Calculated formation energy and mean nearest-neighbour distance for crystals that contain tin

The formation energy and mean nearest-neighbour distance of 9 crystals that contain tin were computed at the rev-vdW-DF2 level with VASP. The table below collects the results. The column for mean atomic mass was derived from the chemical formula, not calculated.

| crystal | formation energy (eV/atom) | mean nearest-neighbour distance (Å) | mean atomic mass (u) |
|---|---|---|---|
| Ge3SnSe2S2 (Pm) | -0.368 | 2.5085 | 69.83 |
| TiSnTe4 (P2/m) | -0.385 | 2.8087 | 112.83 |
| PtSnS4 (P-3m1) | -0.488 | 2.4962 | 73.67 |
| CdSnP2S6 (R-3) | -0.459 | 2.1988 | 48.54 |
| LuAuSn (P6_3mc) | -0.746 | 2.8349 | 163.55 |
| Nb3Ni3Si2GeSn (Pm) | -0.335 | 2.4005 | 70.23 |
| LaNi2Sn2 (I4/mmm) | -0.553 | 2.6968 | 98.74 |
| TaSi4SnC4 (R3m) | 0.015 | 1.9966 | 46.00 |
| W3SnSeS7 (P3m1) | -0.650 | 2.4721 | 81.14 |

A higher mean atomic mass generally went together with a lower formation energy. One exception was TiSnTe4: its mean atomic mass was higher than that of PtSnS4 (112.83 u against 73.67 u), yet its formation energy was higher (-0.385 eV/atom against -0.488 eV/atom). The comparison of Nb3Ni3Si2GeSn with CdSnP2S6 gave another exception. Nb3Ni3Si2GeSn had the higher mean atomic mass, at 70.23 u against 48.54 u, and yet its formation energy was higher, at -0.335 eV/atom against -0.459 eV/atom. TaSi4SnC4 had the highest formation energy in the table (0.015 eV/atom), and LuAuSn had the lowest formation energy (-0.746 eV/atom).